Table of volume per atom, minimum optical phonon frequency, formation energy and shear modulus for crystals that contain cobalt

Calculations with MACE-MPA-0 in MACE 0.3.16 provide the volume per atom, minimum optical phonon frequency, formation energy and shear modulus of 10 crystals that contain cobalt, which are given in the table below.

```
crystal    structure  volume per atom (Å³)  min. optical phonon at Γ (cm⁻¹)  formation energy (eV/atom)  shear modulus (GPa)
MnCoSiGe        P2_1                11.901                              129                       -0.32                 97.5
TaCo6Mo       P4/mmm                11.893                              116                       -0.12                121.6
ScCo4Si        P-6m2                12.982                               63                       -0.35                 65.8
CoCuPt2         P2/m                13.892                               68                       -0.04                 81.7
MnFeCo9Pt       P3m1                11.661                               81                        0.01                 83.3
Ti2CoWSi4         Pm                13.678                               76                       -0.44                 63.3
FeCo3B4           Cm                 7.839                              121                       -0.34                128.4
Al2CoRu       I4/mmm                12.655                              157                       -0.64                118.2
Ti2Co3Si4      P-3m1                14.042                               98                       -0.41                 52.9
Al3Co         P4/mmm                14.019                              104                       -0.27                 23.2
```

The shear modulus ranges from 23.2 GPa for Al3Co to 128.4 GPa for FeCo3B4. A tendency can be seen in the table: a larger volume per atom mostly comes with a lower shear modulus.

Not every pair follows this pattern. For Al2CoRu the volume per atom is 12.655 Å³ and for MnFeCo9Pt it is 11.661 Å³, so Al2CoRu has the larger volume per atom, yet the shear modulus of Al2CoRu, 118.2 GPa, is higher than the 83.3 GPa of MnFeCo9Pt. The volume per atom of CoCuPt2, 13.892 Å³, lies close to that of Al3Co, 14.019 Å³. The shear modulus, however, is 81.7 GPa for CoCuPt2 and 23.2 GPa for Al3Co.